We calculated the band gaps of 7 crystals of space group P-6m2 that contain nitrogen. The method was HSE06@PBE, and the runs were done in GPAW. The geometries were fixed in advance. They had been relaxed with PBE. The mean atomic mass is the exception among the columns. It follows from the formula alone.

| crystal | mean atomic mass (u) | band gap (eV) |
|---|---|---|
| HfInN2F | 68 | 1.500 |
| Ga3InN4 | 48 | 1.705 |
| LuBe2N2Cl | 43 | 2.174 |
| InAlN2 | 42 | 1.644 |
| LaBe2N2Cl | 37 | 3.077 |
| Al3InN4 | 31 | 3.213 |
| YBe2N2Cl | 28 | 2.358 |

Al3InN4 has the largest band gap here, 3.213 eV. HfInN2F has the smallest, 1.500 eV. Now compare the mean atomic mass with the band gap. Crystals whose mean atomic mass is higher mostly have a smaller band gap. This is a tendency, not a strict rule. Compare Ga3InN4 with InAlN2. The mean atomic mass is 48 u for Ga3InN4 and 42 u for InAlN2. The band gap is 1.705 eV for Ga3InN4 and 1.644 eV for InAlN2. So here the trend breaks, since the band gap of Ga3InN4 is larger.